Below you will find 15 crystals of two elements, each with its Debye temperature, longitudinal speed of sound, density and elastic constant C12. These numbers were calculated, not measured: the method is SevenNet-0, and the program is SevenNet.

\begin{tabular}{lrrrrr}
\hline
crystal & structure & elastic Debye temperature (K) & longitudinal speed of sound (km/s) & density (g/cm³) & C12 (GPa) \\
\hline
FePt & P4/mmm & 274 & 4.184 & 14.8 & 159.4 \\
HfN & rock salt & 385 & 5.438 & 13.7 & 175.7 \\
InRh & CsCl type & 248 & 4.436 & 10.6 & 143.8 \\
NbMo3 & P4/mmm & 268 & 5.500 & 9.6 & 226.6 \\
Ag2F & CdI2 type & 202 & 3.692 & 8.3 & 67.6 \\
Ti3Mo2 & R-3m & 279 & 5.545 & 6.9 & 154.2 \\
ZrAs & rock salt & 312 & 5.271 & 6.7 & 62.1 \\
FeB2 & P6/mmm & 261 & 6.636 & 6.0 & 344.7 \\
GeSn & wurtzite & 162 & 3.285 & 5.3 & 32.5 \\
BaS & rock salt & 232 & 3.950 & 4.2 & 17.0 \\
GeO2 & P3\_221 & 342 & 4.140 & 4.0 & 16.0 \\
MoO3 & P4/nmm & 498 & 6.271 & 4.0 & 148.3 \\
TiAl & P4/mmm & 337 & 6.152 & 3.8 & 93.6 \\
TiO2 & I4\_1/amd & 533 & 8.028 & 3.8 & 155.0 \\
ZnAl3 & P6\_3/mmc & 257 & 4.725 & 3.7 & 61.3 \\
\hline
\end{tabular}

The highest elastic constant C12 belongs to FeB2 (344.7 GPa), and the lowest to GeO2 (16.0 GPa). As a general tendency, the elastic constant C12 is higher where the longitudinal speed of sound is higher. The trend is not followed by TiAl and FePt. The longitudinal speed of sound of TiAl is higher (6.152 km/s, against 4.184 km/s for FePt), while the elastic constant C12 of TiAl, at 93.6 GPa, is lower than the 159.4 GPa of FePt. FePt and GeO2 are close in longitudinal speed of sound, 4.184 km/s against 4.140 km/s, yet they differ clearly in elastic constant C12, 159.4 GPa against 16.0 GPa.